## Table of shear modulus and transverse speed of sound, crystals that contain tin

This table holds calculated shear modulus and transverse speed of sound for 6 crystals that contain tin. The method was WC, and the program was GPAW 26.7.0. Mean atomic mass comes from the formula, not from the calculations.

| crystal | structure | mean atomic mass (u) | shear modulus (GPa) | transverse speed of sound (km/s) |
|---|---|---|---|---|
| HfNiSn | half-Heusler | 118.6 | 83.74 | 2.80 |
| ZrNiSn | half-Heusler | 89.5 | 79.42 | 3.16 |
| Si2GeSn | P-4m2 | 61.9 | 45.22 | 3.26 |
| CuSnPF | P4/mmm | 58.1 | 38.62 | 2.60 |
| SiSn | zinc blende | 73.4 | 38.26 | 2.91 |
| Mg2Sn | antifluorite | 55.8 | 28.55 | 2.81 |

A higher mean atomic mass usually goes with a higher shear modulus in this table. Compare SiSn and Si2GeSn. SiSn has the higher mean atomic mass, 73.4 u against 61.9 u. Its shear modulus, 38.26 GPa, is still lower than the 45.22 GPa of Si2GeSn. Of all entries, HfNiSn shows the highest shear modulus, 83.74 GPa. At the other end is Mg2Sn, with 28.55 GPa.